### Band gaps for a set of crystals that contain zinc

We calculate the band gaps of 16 crystals that contain zinc with SCAN, using VASP 6.6.1, and collect the values in the table below. The calculations start from crystal structures relaxed with PBEsol. The column for mean atomic mass comes from the formula alone and not from the calculations.

```json
[
  {"crystal": "ZnSnN2", "structure": "P3m1", "band gap (eV)": 0.000, "mean atomic mass (u)": 53.0},
  {"crystal": "ZnHgAsBr", "structure": "R3m", "band gap (eV)": 0.000, "mean atomic mass (u)": 105.2},
  {"crystal": "ZnPt3", "structure": "Cu3Au type", "band gap (eV)": 0.000, "mean atomic mass (u)": 162.7},
  {"crystal": "ZnAlW2", "structure": "P4/mmm", "band gap (eV)": 0.000, "mean atomic mass (u)": 115.0},
  {"crystal": "V3ZnCu3Pd", "structure": "P4mm", "band gap (eV)": 0.000, "mean atomic mass (u)": 64.4},
  {"crystal": "ZnSb", "structure": "Pbca", "band gap (eV)": 0.159, "mean atomic mass (u)": 93.6},
  {"crystal": "LiZnSb", "structure": "P6_3mc", "band gap (eV)": 0.403, "mean atomic mass (u)": 64.7},
  {"crystal": "Zn5PbS6", "structure": "P3m1", "band gap (eV)": 0.687, "mean atomic mass (u)": 60.5},
  {"crystal": "LiZnAgS2", "structure": "I-4m2", "band gap (eV)": 1.089, "mean atomic mass (u)": 48.9},
  {"crystal": "Zn2TeSe", "structure": "Pmn2_1", "band gap (eV)": 1.289, "mean atomic mass (u)": 84.3},
  {"crystal": "Zn2Cd3Se2S3", "structure": "R3m", "band gap (eV)": 1.582, "mean atomic mass (u)": 72.2},
  {"crystal": "ZnSnO3", "structure": "R3c", "band gap (eV)": 1.781, "mean atomic mass (u)": 46.4},
  {"crystal": "ZnSe", "structure": "zinc blende", "band gap (eV)": 1.853, "mean atomic mass (u)": 72.2},
  {"crystal": "ZnSiO3", "structure": "R-3", "band gap (eV)": 4.566, "mean atomic mass (u)": 28.3},
  {"crystal": "MgZnAl4O8", "structure": "F-43m", "band gap (eV)": 5.155, "mean atomic mass (u)": 23.3},
  {"crystal": "Rb2MgZnF6", "structure": "P4/mmm", "band gap (eV)": 5.312, "mean atomic mass (u)": 37.5}
]
```

Splitting the table, we find a mean band gap of 3.834 eV for the 3 crystals that contain oxygen and of 0.952 eV for the rest. On the whole, the band gap falls as the mean atomic mass rises, with some exceptions. An exception is Zn2TeSe: its mean atomic mass of 84.3 u is higher than that of ZnSnN2 (53.0 u), while its band gap of 1.289 eV is larger than that of ZnSnN2 (0.000 eV).